## Point defects in crystals that contain tin: change in volume per atom and distance to the site's neighbours

The change in volume per atom and distance to the site's neighbours listed here for 11 point defects in crystals that contain tin are calculated values. We obtained them with SevenNet-l3i5 in SevenNet.

| crystal | crystal structure | defect | change in volume (%) | mean distance to neighbours (Å) |
|---|---|---|---|---|
| Sn4PbSe5 | I4/mmm | 20% As | -2.14 | 2.98 |
| Ge2SnC3 | Cc | N-doped, cell of 36 atoms | -0.10 | 2.09 |
| Hf2SnC | P6_3/mmc | 25% Pb | 0.86 | 3.25 |
| VCo2Sn | Heusler | 25% Al | -2.69 | 2.46 |
| Ge7Sn | Amm2 | 14.3% As | 2.51 | 2.58 |
| SiGe6Sn | P3m1 | P-doped, cell of 32 atoms | 0.06 | 2.49 |
| MnCu2SnS4 | I-42m | Cd-doped, cell of 32 atoms | 2.67 | 2.55 |
| Zr2SnC | P6_3/mmc | 12.5% Ga | -0.76 | 3.22 |
| MgSn2PbO6 | R3 | Cl-doped, cell of 30 atoms | 5.51 | 2.67 |
| Cu2ZnSnSe4 | I-4 | Cd-doped, +2.4% biaxial strain in the (001) plane, cell of 32 atoms | 1.87 | 2.66 |
| Sr3Ti2SnO9 | P4/mmm | N-doped, cell of 30 atoms | 0.72 | 1.98 |

Of the crystals listed, Cl-doped MgSn2PbO6 has the largest change in volume per atom (5.51 %) and VCo2Sn with 25% Al the smallest (-2.69 %). In this table the distance to the site's neighbours and the change in volume per atom show no clear relation. Cl-doped MgSn2PbO6 (2.67 Å) and Cd-doped Cu2ZnSnSe4 (2.66 Å) are close in distance to the site's neighbours, but their changes in volume per atom differ clearly, at 5.51 % and 1.87 %.